### Elastic constant C13 and longitudinal speed of sound of crystals of space group I-4m2 that contain phosphorus

For 15 crystals of space group I-4m2 that contain phosphorus we have calculated the elastic constant C13 and longitudinal speed of sound with PET-MAD-S 1.6, and the runs were done in UPET. The results are tabulated below.

\begin{tabular}{lrr}
\hline
crystal & C13 (GPa) & longitudinal speed of sound (km/s) \\
\hline
Ga2InP3 & 54.53 & 5.47 \\
Al3AsP2 & 54.85 & 6.90 \\
In2CuPS2 & 56.60 & 4.68 \\
AlGa2As2P & 50.04 & 5.37 \\
AlIn2P3 & 53.64 & 5.37 \\
AlIn2SbP2 & 47.57 & 4.65 \\
Ga2InSb2P & 39.40 & 4.12 \\
Al2GaAs2P & 50.79 & 5.74 \\
GaIn2P3 & 52.59 & 5.09 \\
Al2GaP3 & 58.22 & 6.99 \\
Al2BAs2P & 56.76 & 6.74 \\
B3PN2 & 200.28 & 12.64 \\
Al3As2P & 52.02 & 6.23 \\
In3Sb2P & 38.86 & 3.85 \\
Al2InAs2P & 49.96 & 5.35 \\
\hline
\end{tabular}

By and large, the elastic constant C13 rises with the longitudinal speed of sound. Crystals whose longitudinal speed of sound is higher tend to have an elastic constant C13 that is higher. Compare Al2GaAs2P and In2CuPS2. Although Al2GaAs2P has the higher longitudinal speed of sound (5.74 km/s, with 4.68 km/s for In2CuPS2), its elastic constant C13 is lower, at 50.79 GPa against 56.60 GPa. Taking only the 8 crystals that contain indium gives a mean longitudinal speed of sound of 4.82 km/s. The rest of the table gives 7.23 km/s. Longitudinal speed of sound runs from 3.85 km/s for In3Sb2P up to 12.64 km/s for B3PN2.